### Crystals of space group Pmmn and their calculated mean nearest-neighbour distance, density and band gap

The table below lists the mean nearest-neighbour distance, density and band gap of 8 crystals of space group Pmmn, all calculated with r2SCAN+D3(BJ) in VASP.

| crystal | mean nearest-neighbour distance (Å) | density (g/cm³) | band gap (eV) |
|---|---|---|---|
| WMoS4 | 2.3999 | 6.30 | 1.020 |
| WMoSe4 | 2.5263 | 8.04 | 1.017 |
| LaTe2 | 3.2818 | 6.88 | 0.000 |
| TiBrO | 2.1953 | 4.46 | 0.000 |
| ReMoS4 | 2.3815 | 6.41 | 0.000 |
| CuSe | 2.3998 | 6.62 | 0.000 |
| CuS | 2.2518 | 5.08 | 0.000 |
| CuTe | 2.5821 | 7.08 | 0.000 |

The mean nearest-neighbour distance and the density broadly rise together: a larger mean nearest-neighbour distance usually comes with a higher density. LaTe2 and WMoSe4 run against this tendency. Although the mean nearest-neighbour distance of LaTe2 is larger, 3.2818 Å as against 2.5263 Å, its density (6.88 g/cm³) is lower than that of WMoSe4 (8.04 g/cm³). Each step down the group increases the density, as the series CuS 5.08 g/cm³, CuSe 6.62 g/cm³, CuTe 7.08 g/cm³ shows. Of all the crystals listed, WMoSe4 has the highest density (8.04 g/cm³) and TiBrO the lowest (4.46 g/cm³).